## Table of elastic constant C13, bulk modulus and longitudinal speed of sound for crystals of two elements

We calculated the elastic constant C13, bulk modulus and longitudinal speed of sound of 10 crystals of two elements. The method was MACE-MPA-0, and the program was MACE.

| crystal | structure | C13 (GPa) | bulk modulus (GPa) | longitudinal speed of sound (km/s) |
|---|---|---|---|---|
| NbSi2 | P6_222 | 155 | 228.5 | 8.52 |
| MoN | NiAs type | 282 | 358.7 | 7.03 |
| Si3Ge | R-3m | 41 | 81.2 | 6.79 |
| NiRu2 | I4/mmm | 189 | 251.0 | 6.22 |
| Al2Co | CdI2 type | 65 | 112.0 | 6.17 |
| TiCu2 | P6/mmm | 93 | 147.2 | 5.48 |
| MnFe2 | CdI2 type | 14 | 114.0 | 5.12 |
| FePd | R-3m | 92 | 163.6 | 5.10 |
| SmY | NiAs type | 21 | 40.6 | 3.51 |
| ErLu | WC type | 40 | 54.0 | 3.05 |

The elastic constant C13 is highest for MoN (282 GPa) and lowest for MnFe2 (14 GPa). Crystals with a higher elastic constant C13 mostly have a higher bulk modulus as well. There are exceptions. Compare Si3Ge and MnFe2: elastic constant C13 41 GPa and 14 GPa, bulk modulus 81.2 GPa and 114.0 GPa. Here the crystal with the higher elastic constant C13 has the lower bulk modulus, against the trend.